Change in volume per atom and gap between filled and empty levels computed for sulfur-doped crystals

I calculated the change in volume per atom and gap between filled and empty levels of 14 sulfur-doped crystals with rev-vdW-DF2, using VASP, and the values are collected in the table below.

```
crystal	crystal structure	defect	change in volume (%)	gap between filled and empty levels (eV)
AlSe	P-6m2	S-doped, cell of 32 atoms	-0.804	1.180
WTe2	P6_3/mmc	S-doped, cell of 24 atoms	-1.497	0.752
Sc2Ge2Te5	P-3m1	S-doped, cell of 36 atoms	-1.521	0.702
WMoTe2Se2	P3m1	S-doped, cell of 24 atoms	-0.761	0.663
MoTe2	P6_3/mmc	S-doped, cell of 24 atoms	-1.480	0.661
Mo2Te3Se	P3m1	S-doped, cell of 24 atoms	-0.788	0.496
H6C6Br3N	P2_1/m	S-doped, cell of 32 atoms	-1.440	0.407
Ga2TeSe	P6_3mc	S-doped, cell of 32 atoms	-0.765	0.390
BiSbTeSe2	Cm	S-doped, cell of 30 atoms	-0.509	0.347
WMo3Te4Se4	P3m1	S-doped, cell of 48 atoms	-0.791	0.265
ReNCl4	I4	S-doped, cell of 24 atoms	5.272	0.000
SbTe	P-3m1	S-doped, cell of 48 atoms	-0.910	0.000
BiI	C2/m	S-doped, cell of 24 atoms	-2.731	0.000
BiSeI	Pnma	S-doped, cell of 24 atoms	-1.555	0.000
```

Of all the crystals here, S-doped ReNCl4 has the largest change in volume per atom, 5.272 %, and S-doped BiI the smallest change in volume per atom, -2.731 %. Gap between filled and empty levels and change in volume per atom don't seem to be connected here in any obvious way.